# Computed maximum zone-centre phonon frequency without LO shift and mean nearest-neighbour distance, crystals of four elements

Included here are 20 crystals of four elements, each with its maximum zone-centre phonon frequency without LO shift and mean nearest-neighbour distance. The calculations were carried out in MACE at the MACE-MPA-0 level.

```
crystal	structure	max. phonon at Γ, no LO shift (cm⁻¹)	mean nearest-neighbour distance (Å)
Ta2NbVC3	R3m	656.02	2.1639
LaLuAl2O6	P-3m1	830.83	1.9512
Fe4NiPd2Pt	C2/m	246.87	2.6360
BaAlGaTe4	I222	296.74	2.8030
K2TaVO6	Fm-3m	824.57	2.1073
Y2GaAsN4	Pm	559.33	2.0181
LaYSc2O6	I-42m	745.53	2.1397
Ba7CaZr8O24	Pm-3m	763.54	2.2942
Ga3SbAsP	Imm2	321.30	2.4809
Ba2CaSn3O9	Cmmm	719.93	2.2306
Zr2HfTiSi4	Pm	366.08	2.5494
Zn5PbSe3S3	P3m1	311.49	2.4471
SiSnN2O	Cc	903.47	1.7495
Sr2ZrTiS6	P4/mmm	399.82	2.6111
ZrHfTa2O8	Pm	583.27	2.0613
Sc4InBN6	P3m1	1077.06	1.9804
Al3Ga3As4N2	P3m1	602.09	2.2074
Cu2HgSiSe4	I-42m	365.13	2.4102
TiPt3Si3Ge	Pm	343.52	2.4629
W2SiGeO8	P3m1	1050.14	1.7462
```

At 2.8030 Å, the mean nearest-neighbour distance of BaAlGaTe4 is the largest in the table, whereas that of W2SiGeO8, at 1.7462 Å, is the smallest. On the whole, mean nearest-neighbour distance and maximum zone-centre phonon frequency without LO shift move in opposite directions: where the mean nearest-neighbour distance is larger, the maximum zone-centre phonon frequency without LO shift tends to be lower. One counter-example is Ba7CaZr8O24, whose mean nearest-neighbour distance of 2.2942 Å is larger than the 2.0181 Å of Y2GaAsN4. Even so, its maximum zone-centre phonon frequency without LO shift is higher, at 763.54 cm⁻¹ compared with 559.33 cm⁻¹. A further case is Sr2ZrTiS6, whose mean nearest-neighbour distance (2.6111 Å) is larger than that of Zn5PbSe3S3 (2.4471 Å) but whose maximum zone-centre phonon frequency without LO shift (399.82 cm⁻¹) is higher than that of Zn5PbSe3S3 (311.49 cm⁻¹). For Y2GaAsN4 and Sc4InBN6, the mean nearest-neighbour distance is much the same, 2.0181 Å as against 1.9804 Å. The maximum zone-centre phonon frequency without LO shift is not: 559.33 cm⁻¹ for Y2GaAsN4 and 1077.06 cm⁻¹ for Sc4InBN6.